Below are 7 films that contain iron with their net spin moment per atom and work function. All values are calculated, with PBEsol in GPAW 26.7.0.

```
crystal	crystal structure	film	net moment per atom (μB)	work function (eV)
MnFeGe4(100)	I422	11.7 Å	0.5	4.6
Fe2Si(001)	I4/mmm	17.6 Å	0.9	4.7
FeRu(001)	Fd-3m	3.7 Å	1.4	4.7
GaFeCo2(110)	–	8 Å, Ga at the surface	1.3	4.8
Fe3Ge(111)	Cu3Au type	6.2 Å	1.6	4.8
Fe3Si(110)	Fm-3m	5.9 Å	1.5	4.9
FeCo(010)	–	12 Å, Fe at the surface	2.2	5.1
```

Of the crystals listed, FeCo(010) has the largest work function (5.1 eV) and MnFeGe4(100) the smallest work function (4.6 eV). I find that a larger net spin moment per atom usually goes with a larger work function here. One deviation concerns FeRu(001) and GaFeCo2(110): with 1.4 μB against 1.3 μB, FeRu(001) has the larger net spin moment per atom, yet its work function, 4.7 eV, is smaller than the 4.8 eV of GaFeCo2(110).